Calculations with PBEsol in VASP give the lattice parameter a and basal-plane lattice thermal conductivity at 300 K of the 10 crystals of space group P-31m that contain oxygen listed below.

```
crystal	a (Å)	basal-plane lattice thermal conductivity at 300 K (W/(m K))
SrSb2O6	5.30	11
SrBi2O6	5.58	6
CdP2O6	4.54	23
CaAs2O6	4.87	19
BaSb2O6	5.33	9
CdSb2O6	5.28	10
SrAs2O6	4.90	15
HgAs2O6	4.91	9
CdAs2O6	4.88	13
PbAs2O6	4.93	9
```

The lattice parameter a and the basal-plane lattice thermal conductivity at 300 K tend to move in opposite directions: a larger lattice parameter a usually comes with a lower basal-plane lattice thermal conductivity at 300 K. The tendency does not hold for SrSb2O6 and HgAs2O6. The lattice parameter a of SrSb2O6 is larger (5.30 Å against 4.91 Å), but its basal-plane lattice thermal conductivity at 300 K is higher (11 W/(m K) against 9 W/(m K)). The lattice parameter a grows step by step along SrAs2O6 4.90 Å, SrSb2O6 5.30 Å, SrBi2O6 5.58 Å, where a single element moves down its group. With almost equal lattice parameters a (4.87 Å and 4.91 Å), CaAs2O6 and HgAs2O6 still differ clearly in basal-plane lattice thermal conductivity at 300 K, at 19 W/(m K) and 9 W/(m K).